Calculations with vdW-DF-cx in SIESTA 5.4.2 give the energy above the bulk and work function of 7 sheets that contain sulfur, collected in the table.

```
crystal          form  energy above the bulk (J/m²)  work function (eV)
SnTeS        4 layers                          0.42               5.573
TiSnS4       2 layers                          0.44               6.286
CoSBr    single layer                          0.36               5.495
Sn3S2    single layer                          0.51               4.462
Nb2PdS6  single layer                          0.44               5.713
VSnS4    single layer                          0.45               5.869
VWMoS6   single layer                          0.53               5.801
```

The energy above the bulk spans from 0.36 J/m² for CoSBr to 0.53 J/m² for VWMoS6. The data give no clear link between the energy above the bulk and the work function.